Included here are 12 films with (110) faces, each with its band gap, surface energy and ionisation energy. The calculations were carried out in the unnamed plane-wave code at the LDA level.

```
crystal       crystal structure    film  band gap (eV)  surface energy (J/m²)  ionisation energy (eV)
CaF2(110)              fluorite  15.1 Å          5.957                  0.809                     7.0
Li2SiO3(110)             Cmc2_1   4.6 Å          4.111                  1.798                     6.8
SiO2(110)                rutile   8.9 Å          3.647                  1.727                     8.0
AlN(110)            zinc blende   9.2 Å          2.695                  2.609                     5.9
BN(110)             zinc blende  15.3 Å          2.432                  3.476                     6.9
SiS2(110)                 I-42d   5.7 Å          2.043                  0.830                     6.8
TiO2(110)                rutile   9.6 Å          1.452                  1.065                     7.7
AlAgTe2(110)              I-42d  13.2 Å          1.387                  0.409                     5.5
GaSb(110)           zinc blende   4.3 Å          0.872                  0.549                     5.0
PbTe(110)             rock salt   9.0 Å          0.727                  0.398                     4.9
InSb(110)           zinc blende  18.2 Å          0.346                  0.519                     4.7
In4Se3(110)                Pnnm   9.3 Å          0.160                  0.485                     4.8
```

As a rule, though not without exception, a larger band gap is accompanied by a higher ionisation energy in this set. One counter-example is Li2SiO3(110), whose band gap of 4.111 eV is larger than the 1.452 eV of TiO2(110). Even so, its ionisation energy is lower, at 6.8 eV compared with 7.7 eV. The same holds for CaF2(110) compared with SiO2(110): although the band gap of CaF2(110) (5.957 eV) is larger than that of SiO2(110) (3.647 eV), the ionisation energy of CaF2(110) is lower, at 7.0 eV against 8.0 eV. Taking only the 3 crystals that contain oxygen, the mean ionisation energy comes to 7.5 eV. The other crystals give a mean of 5.7 eV.